**Crystals of space group C2/m compared by formation energy, volume per atom and density**

The formation energy, volume per atom and density listed here for 12 crystals of space group C2/m are calculated values (PBEsol, GPAW 26.7.0).

```
crystal      formation energy (eV/atom)  volume per atom (Å³)  density (g/cm³)
SiGe2                             0.013                21.923             4.38
Al3Cu3Ru4                        −0.134                12.878             8.71
PtSn3Se4S4                       −0.408                24.107             5.71
TaW3Si8                          −0.457                13.657             9.70
VW3Si8                           −0.466                13.225             8.65
Ta2NbC3                          −0.673                10.966            12.39
ZrTaCo4Si4                       −0.719                12.839             8.02
TiNb4N5                          −1.354                10.228             7.95
BaSbO3                           −2.100                15.079             6.76
La2Ta2O9                         −2.858                14.696             6.81
La8TeSe2SO8                      −3.083                20.416             6.33
Ba2SiGeF12                       −3.320                13.449             4.66
```

In this table, a higher density usually comes with a smaller volume per atom. An exception: TaW3Si8 has a higher density than TiNb4N5 (9.70 g/cm³ against 7.95 g/cm³), yet its volume per atom is larger (13.657 Å³ against 10.228 Å³). The higher density of TaW3Si8 despite its larger volume per atom comes from its heavier atoms: 79.8 u on average, against 49.0 u for TiNb4N5. The density is highest for Ta2NbC3 (12.39 g/cm³) and lowest for SiGe2 (4.38 g/cm³).